The table below lists the calculated elastic constant C11 and shear modulus of 19 crystals that contain palladium. All values were obtained with PBE in VASP 6.6.1.

```
crystal    structure  C11 (GPa)  shear modulus (GPa)
NiPd          P4/mmm     266.17                 68.9
LiPd2Sb      Heusler     121.61                 28.9
LiPdClO6        P312     241.20                 27.3
CaPd       CsCl type      74.72                 20.8
ZnPd          P4/mmm     215.42                 50.6
Fe3PdN         Pm-3m     323.75                 84.1
Pd2SiGe       P4/mmm     168.32                 22.0
Pd3Ru     Cu3Au type     272.59                 85.1
Pd3Ge     Cu3Au type     208.88                 53.0
Mn3PdN         Pm-3m     238.03                 68.9
MnAlNiPd        P4mm     162.42                 38.1
Ni3Pd     Cu3Au type     256.22                 82.3
CuPd       CsCl type     173.42                 45.3
NiPd         WC type     236.94                 50.4
CoPdSiGe        P4mm     165.70                 42.3
NiPd3     Cu3Au type     214.81                 56.5
Be5Pd          F-43m     332.21                128.0
AuPd          P4/mmm     204.54                 39.9
NaScPd2       P4/mmm      76.01                 22.0
```

Broadly speaking, shear modulus and elastic constant C11 increase together in this table. The trend fails for Pd3Ge against LiPdClO6: Pd3Ge leads in shear modulus (53.0 GPa against 27.3 GPa), but its elastic constant C11 is lower (208.88 GPa against 241.20 GPa). The highest shear modulus in the table belongs to Be5Pd (128.0 GPa), the lowest to CaPd (20.8 GPa).